Below are the mean nearest-neighbour distance, electron affinity and minimum direct gap of 11 films that contain aluminium, each obtained from an r2SCAN+D4 calculation in the unnamed plane-wave code.

```
crystal          crystal structure    film  mean nearest-neighbour distance (Å)  electron affinity (eV)  minimum direct gap (eV)
Sr3Al2O6(101)               I4/mmm   3.7 Å                                1.987                   1.830                      3.5
Li3Al2GaO6(010)               C2/m  12.8 Å                                1.904                   2.059                      4.2
LaAlO3(11-20)                 R-3c  10.7 Å                                1.968                   2.184                      4.3
Al2BN3(100)                 Cmc2_1   4.5 Å                                1.679                   2.401                      2.2
AlN(11-20)                wurtzite   6.3 Å                                1.813                   2.618                      3.4
GaAlAs2(11-20)                P3m1   4.0 Å                                2.387                   3.650                      2.3
AlP(10-10)                wurtzite  16.7 Å                                2.333                   3.745                      2.3
GaAlP2(11-20)                 P3m1  11.7 Å                                2.327                   3.947                      2.1
AlGaIn2P4(010)                  Cm  10.0 Å                                2.390                   4.206                      1.7
Al2Ga2SiO8(001)               C2/m  22.4 Å                                1.771                   4.385                      2.5
AlGaAsP(010)                    Cm   5.9 Å                                2.358                   4.921                      0.7
```

Sr3Al2O6(101) sits at the bottom in electron affinity with 1.830 eV. AlGaAsP(010) sits at the top with 4.921 eV. Where the electron affinity is larger, the minimum direct gap is usually smaller.

Al2Ga2SiO8(001) has a larger electron affinity than Al2BN3(100) (4.385 eV against 2.401 eV). Its minimum direct gap is nevertheless larger: 2.5 eV against 2.2 eV. LaAlO3(11-20) and Sr3Al2O6(101) also go against the tendency. The electron affinity of LaAlO3(11-20) is larger (2.184 eV vs. 1.830 eV), but its minimum direct gap (4.3 eV) is larger than that of Sr3Al2O6(101) (3.5 eV). Of the listed crystals, 4 contain phosphorus. Their mean electron affinity is 4.205 eV, against 2.732 eV for the remainder.